Table of calculated maximum shift of a host atom and maximum gap near the Fermi level: point defects in crystals that contain bromine

The maximum shift of a host atom and maximum gap near the Fermi level of 6 point defects in crystals that contain bromine are listed in the table below. All values were calculated with rVV10 in the unnamed plane-wave code.

```
crystal       crystal structure                                             defect  max. shift of a host atom (Å)  max. gap near the Fermi level (eV)
BiBrO                    P4/nmm                   H interstitial, cell of 25 atoms                           0.61                                1.97
MgGe2Br6                  P-3m1                       Ge vacancy, cell of 35 atoms                           0.33                                1.68
ThCa2HfBr12                Pmm2         Br vacancy (site 1 of 8), cell of 31 atoms                           0.25                                1.50
PbBr2                      P3m1  Br-on-Pb antisite (site 2 of 3), cell of 36 atoms                           0.70                                1.12
Mo2SBr2                    Cmcm                   S interstitial, cell of 31 atoms                           1.56                                0.97
In2Bi2As3Br3                  –  Br vacancy (site 3 of 3), sheet, cell of 19 atoms                           1.57                                0.27
```

Across the table, a larger maximum shift of a host atom mostly coincides with a smaller maximum gap near the Fermi level. The tendency does not hold for the H interstitial in BiBrO and the Br vacancy in ThCa2HfBr12. With a maximum shift of a host atom of 0.61 Å, the H interstitial in BiBrO exceeds the Br vacancy in ThCa2HfBr12 (0.25 Å), but its maximum gap near the Fermi level, 1.97 eV, is larger than that of the Br vacancy in ThCa2HfBr12, 1.50 eV. The maximum shift of a host atom is largest for the Br vacancy in In2Bi2As3Br3 (1.57 Å) and smallest for the Br vacancy in ThCa2HfBr12 (0.25 Å).